For 14 crystals of four elements we calculated the band gap, maximum zone-centre phonon frequency without LO shift and density with PBE, using the unnamed code, and the results are collected in the following table.

| crystal | band gap (eV) | max. phonon at Γ, no LO shift (cm⁻¹) | density (g/cm³) |
|---|---|---|---|
| Cs4NbBiBr12 (R-3m) | 0.481 | 247.06 | 3.97 |
| GaIn2Sb2P (Cm) | 0.000 | 315.92 | 5.18 |
| Sc2Ga3InN6 (Cm) | 1.135 | 642.46 | 5.97 |
| CdAg2GeSe4 (I-42m) | 0.000 | 248.68 | 5.45 |
| Li2BiAsCl12 (P-1) | 0.450 | 307.07 | 2.88 |
| CaSn2PbO6 (P4/mmm) | 1.251 | 748.97 | 7.03 |
| Zr2HfTiO8 (Immm) | 2.542 | 762.92 | 5.99 |
| Na4GeCS6 (Cm) | 1.271 | 930.78 | 2.09 |
| Sr3ZrSn2O9 (P-3m1) | 2.848 | 800.57 | 5.79 |
| Li2Ta2PbO7 (I4/mmm) | 2.266 | 757.88 | 7.84 |
| SiGeN2O (Cm) | 3.550 | 957.40 | 3.64 |
| Zr2Ge2SeO (P4mm) | 0.000 | 323.06 | 6.71 |
| SrCdPF (P4/nmm) | 1.209 | 294.06 | 5.02 |
| MgNb2Pb3O9 (P-3m1) | 2.646 | 795.34 | 7.99 |

Of the crystals in the table, SiGeN2O has the highest maximum zone-centre phonon frequency without LO shift, at 957.40 cm⁻¹, and Cs4NbBiBr12 has the lowest maximum zone-centre phonon frequency without LO shift, at 247.06 cm⁻¹. On the whole, the maximum zone-centre phonon frequency without LO shift goes up with the band gap: where the band gap is larger, the maximum zone-centre phonon frequency without LO shift tends to be higher too. Cs4NbBiBr12 and GaIn2Sb2P go against this. Although Cs4NbBiBr12 has the larger band gap of the two, 0.481 eV against 0.000 eV, its maximum zone-centre phonon frequency without LO shift is lower, 247.06 cm⁻¹ against 315.92 cm⁻¹. The 7 crystals that contain oxygen have a mean maximum zone-centre phonon frequency without LO shift of 735.16 cm⁻¹, the others one of 426.58 cm⁻¹. The volumes from PBE usually come out slightly larger than measured ones, so the corresponding densities are slightly too low.